## Overview of crystals that contain thorium with calculated Poisson's ratio, Debye temperature, mean nearest-neighbour distance and longitudinal speed of sound

We calculate the Poisson's ratio, Debye temperature, mean nearest-neighbour distance and longitudinal speed of sound of 13 crystals that contain thorium with r2SCAN, using VASP, and collect the values in the table below.

| crystal | structure | Poisson's ratio | elastic Debye temperature (K) | mean nearest-neighbour distance (Å) | longitudinal speed of sound (km/s) |
|---|---|---|---|---|---|
| ThN | rock salt | 0.2898 | 357.3 | 2.5847 | 5.11 |
| ThSiO4 | I4_1/amd | 0.3469 | 425.6 | 1.7613 | 6.25 |
| ThPb3 | Cu3Au type | 0.3657 | 136.0 | 3.4625 | 2.72 |
| ThAl | Cmcm | 0.2658 | 248.3 | 2.9103 | 3.98 |
| ThGeO4 | I4_1/amd | 0.3528 | 384.2 | 1.8600 | 5.85 |
| ThIr2 | cubic Laves | 0.3357 | 264.8 | 2.8734 | 4.25 |
| ThRh3 | Cu3Au type | 0.3126 | 318.0 | 2.9036 | 4.73 |
| ThP | CsCl type | 0.3394 | 238.9 | 3.0807 | 4.09 |
| ThSc | P4/mmm | 0.2689 | 209.2 | 3.4023 | 3.44 |
| ThRu3B2 | P6/mmm | 0.3039 | 432.4 | 2.3586 | 5.84 |
| ThSn3 | Cu3Au type | 0.3210 | 202.2 | 3.3547 | 3.53 |
| ThIr | Cmcm | 0.4229 | 145.8 | 2.9036 | 3.38 |
| ThPt2 | cubic Laves | 0.3277 | 251.9 | 2.9174 | 4.03 |

In general, the Debye temperature rises with the longitudinal speed of sound, although not in every case. The tendency does not hold between ThSiO4 and ThRu3B2: the longitudinal speed of sound is 6.25 km/s for ThSiO4 and 5.84 km/s for ThRu3B2, but the Debye temperature is 425.6 K for ThSiO4 and 432.4 K for ThRu3B2, so ThSiO4 has the lower Debye temperature. Of all entries, ThRu3B2 reaches the highest Debye temperature (432.4 K), while ThPb3 shows the lowest (136.0 K).